We look at 9 crystals that contain gallium in this table. The formation energy, mean nearest-neighbour distance and density were calculated with PET-OMat-S, using UPET. Mean atomic mass comes straight from the chemical formula, not from the calculations.

```
crystal         structure  mean atomic mass (u)  formation energy (eV/atom)  mean nearest-neighbour distance (Å)  density (g/cm³)
Al4Ga3BN8              Pm                 27.50                       -0.95                                 1.83             4.37
AlGaTeS2             Imm2                 57.69                       -0.73                                 2.36             3.60
AlGaCdTe2S2            C2                 75.49                       -0.61                                 2.45             4.40
Ga3SbAs2           C222_1                 80.13                       -0.25                                 2.53             5.16
GaInSbAs               Pm                 95.31                       -0.17                                 2.61             5.31
AlGa3In2Sb4As2         Cm                 91.89                       -0.15                                 2.63             5.09
Ga2Au              P4/mmm                112.14                       -0.13                                 2.59             9.71
Ga2InSb2As           P3m1                 95.45                       -0.13                                 2.67             5.26
GaSb            rock salt                 95.74                        0.07                                 2.89             6.59
```

Crystals with a higher mean atomic mass tend to have a higher formation energy as well. The tendency does not always hold. For GaInSbAs the mean atomic mass is 95.31 u, for AlGa3In2Sb4As2 it is 91.89 u. The formation energy of GaInSbAs is -0.17 eV/atom, which is lower than the -0.15 eV/atom of AlGa3In2Sb4As2. GaSb has the highest formation energy in the table, at 0.07 eV/atom. Al4Ga3BN8 has the lowest formation energy, at -0.95 eV/atom. The 4 crystals that contain aluminium have a mean formation energy of -0.61 eV/atom. For the others the mean is -0.12 eV/atom. Keep in mind that these calculations do not show whether every crystal here can be made. Some of them exist only on paper.